### Calculated maximum atomic spin moments of crystals of three elements

This table covers 16 crystals of three elements. Their maximum atomic spin moments were calculated with HSE06 using the unnamed plane-wave code. Structural relaxation preceded these calculations and was done with PBEsol. The mean atomic mass is not a calculated result. It follows from the chemical formula.

| crystal | mean atomic mass (u) | max. spin moment of an atom (μB) |
|---|---|---|
| Na6MnO4 (P6_3mc) | 23 | 3.858 |
| MgCr2O4 (spinel) | 27 | 2.478 |
| Mg2MnS3 (I-4m2) | 33 | 4.172 |
| MnCu2N2 (P-3m1) | 42 | 2.714 |
| InFeO3 (R32) | 44 | 4.054 |
| Al3FeNi4 (Cmmm) | 46 | 3.344 |
| Sr3VO4 (Pm-3m) | 47 | 2.503 |
| FeCo2Si (Heusler) | 50 | 3.297 |
| RuWO5 (P4/nmm) | 52 | 0.332 |
| ZrRuN2 (P4/mmm) | 55 | 0.243 |
| Nd2NiO4 (Fmmm) | 59 | 2.876 |
| Co3InN (Pm-3m) | 61 | 1.066 |
| MnCd2S3 (I-4m2) | 63 | 4.182 |
| PrSmO3 (P2/m) | 68 | 4.891 |
| LaNd3S4 (Pm-3m) | 87 | 3.044 |
| CoNiPt4 (P4/mmm) | 150 | 2.364 |

Across these crystals, maximum atomic spin moments and mean atomic masses vary without evident connection. Split by whether they contain nitrogen, the crystals give mean maximum atomic spin moments of 1.341 μB for the 3 that do and 3.184 μB for the others.